**Maximum zone-centre phonon frequency without LO shift, mean nearest-neighbour distance, bulk modulus and Young's modulus of crystals that contain gallium**

Listed below are the maximum zone-centre phonon frequency without LO shift, mean nearest-neighbour distance, bulk modulus and Young's modulus of 11 crystals that contain gallium. All values were obtained from calculations with PET-OMat-S in UPET.

```
crystal,"max. phonon at Γ, no LO shift (cm⁻¹)",mean nearest-neighbour distance (Å),bulk modulus (GPa),Young's modulus (GPa)
AlGa2BN4 (R3m),1105,1.79,201.26,194.4
MnGaCo2 (Heusler),260,2.46,198.47,260.0
Ga5PtW2 (P4/mmm),197,2.72,148.91,120.4
GaNi (CsCl type),202,2.52,147.58,118.2
GaFe6Pt (P4/mmm),274,2.57,135.75,126.6
AlGa2Fe9 (I4/mmm),359,2.48,113.94,112.3
Al3GaPd2 (Fmm2),305,2.62,96.75,45.5
GaB3SbAs3 (R3m),632,2.20,94.88,164.3
AlGaBiP (Pmm2),369,2.52,52.61,77.2
Ga2InBi3 (I-4m2),170,2.84,33.41,39.9
Na9Ga4 (Cmcm),187,2.97,15.15,15.8
```

Crystals with a higher bulk modulus mostly have a higher Young's modulus as well. An exception is found in GaNi and GaB3SbAs3: GaNi has the higher bulk modulus of the two (147.58 GPa against 94.88 GPa), yet its Young's modulus is lower than that of GaB3SbAs3 (118.2 GPa against 164.3 GPa).